**Computed Fermi velocity and density of states near the Fermi level across crystals that contain carbon**

The following values of Fermi velocity and density of states near the Fermi level were calculated for 7 crystals that contain carbon with PBEsol, using VASP. Structural relaxation preceded these calculations and was carried out with PBE. No calculation is involved in the mean atomic mass, which is determined by the formula.

| crystal | structure | mean atomic mass (u) | mean Fermi velocity (×10⁵ m/s) | DOS within 0.2 eV of the Fermi level (states/eV per atom) |
|---|---|---|---|---|
| TiC | rock salt | 30 | 5.59 | 0.2 |
| ZrC | rock salt | 52 | 5.57 | 0.2 |
| GeSn2C | P3m1 | 81 | 3.92 | 0.2 |
| Si2GeC | P3m1 | 35 | 5.12 | 0.3 |
| BaHfCCl | R3m | 91 | 4.95 | 0.4 |
| Nb2C | CdI2 type | 66 | 2.97 | 0.5 |
| NbCrC2 | P-6m2 | 42 | 3.01 | 0.6 |

Crystals with a higher Fermi velocity tend to have a lower density of states near the Fermi level. The tendency does not hold for Si2GeC and GeSn2C. Although Si2GeC has the higher Fermi velocity, 5.12 ×10⁵ m/s compared with 3.92 ×10⁵ m/s, its density of states near the Fermi level of 0.3 states/eV per atom is higher than the 0.2 states/eV per atom of GeSn2C.